**Films that contain oxygen: calculated minimum direct gap, ionisation energy and electron affinity**

Below are calculated values of the minimum direct gap, ionisation energy and electron affinity for 17 films that contain oxygen. The method is TPSS, and the program is VASP 6.6.1. Before these calculations, the structures were relaxed with r2SCAN.

```
crystal         crystal structure    film  minimum direct gap (eV)  ionisation energy (eV)  electron affinity (eV)
SnO2(110)                  rutile  10.1 Å                    1.020                     7.3                     6.3
RbO(100)                     Immm   4.2 Å                    1.037                     1.8                     0.8
Cs2O(11-20)                  R-3m  18.6 Å                    1.077                     2.1                     1.0
GeSnO4(010)                  Cmmm  10.0 Å                    1.224                     7.2                     6.0
LiInO2(110)              I4_1/amd   4.6 Å                    1.487                     4.9                     3.7
In2O3(0001)                  R-3c   7.3 Å                    1.699                     6.4                     4.7
GeO2(101)                  rutile   7.3 Å                    2.190                     7.3                     5.1
ThSO(100)                  P4/nmm   5.9 Å                    2.562                     5.3                     2.7
SrCaTi2O6(100)              I-42m  10.8 Å                    2.667                     6.2                     3.6
NaSbO2(001)                  C2/c   4.4 Å                    2.763                     4.9                     2.2
SiGeO4(100)                  Cmmm  15.3 Å                    3.137                     8.0                     4.9
Li5AlO4(010)                 Pmmn  12.8 Å                    3.439                     4.8                     1.4
Hf2N2O(101)                I4/mmm   3.7 Å                    3.522                     5.1                     2.0
LaLuO3(100)                P2_1/m  11.9 Å                    3.538                     5.2                     1.7
SrZrO3(100)                  Pnma   8.7 Å                    3.698                     5.8                     2.1
SiO2(001)                P4_12_12   8.9 Å                    4.068                     8.1                     4.0
BeO(001)                 P4_2/mnm  10.8 Å                    5.701                     7.0                     1.3
```

The table shows a link between the two properties. A higher ionisation energy mostly comes with a larger electron affinity. BeO(001) does not fit the pattern when set beside LiInO2(110). Its ionisation energy is higher (7.0 eV against 4.9 eV). Its electron affinity is smaller (1.3 eV against 3.7 eV). The electron affinity of SnO2(110) is 6.3 eV, the largest in the table. The electron affinity of RbO(100) is 0.8 eV, the smallest. Among the crystals, 3 contain germanium. Their mean electron affinity is 5.3 eV, against 2.7 eV for the rest.